**Sulfur-doped crystals that contain arsenic: change in volume per atom and distance to the site's neighbours**

Below, 10 sulfur-doped crystals that contain arsenic are listed together with their change in volume per atom and distance to the site's neighbours. All values were obtained from calculations with MACE-MPA-0 in MACE.

| crystal | crystal structure | defect | change in volume (%) | mean distance to neighbours (Å) |
|---|---|---|---|---|
| Sc2ZrAs2Se2 | Pmmm | S-doped, cell of 28 atoms | −0.8 | 2.6184 |
| Al5AsP4 | R3m | S-doped, cell of 30 atoms | −0.3 | 2.4730 |
| BAs | wurtzite | S-doped, cell of 36 atoms | −0.4 | 2.0847 |
| AlGaInAs3 | P3m1 | S-doped, cell of 24 atoms | −1.4 | 2.5869 |
| Be2SiGeAs4 | I-4 | S-doped, cell of 32 atoms | −0.9 | 2.3469 |
| Al5As4P | R3m | S-doped, cell of 40 atoms | −0.4 | 2.5004 |
| Ga4AsP3 | R3m | S-doped, cell of 32 atoms | 0.1 | 2.4852 |
| AlIn2AsP2 | I-4m2 | S-doped, cell of 30 atoms | −1.0 | 2.6440 |
| AlTlAsP | Pmm2 | S-doped, cell of 32 atoms | 0.1 | 2.6211 |
| MgSnAsP | I2_12_12_1 | S-doped, cell of 32 atoms | −1.0 | 2.6063 |

With 2.6440 Å, the distance to the site's neighbours of S-doped AlIn2AsP2 is the largest in the table. That of S-doped BAs, 2.0847 Å, is the smallest. The change in volume per atom and the distance to the site's neighbours vary largely independently of each other in the table.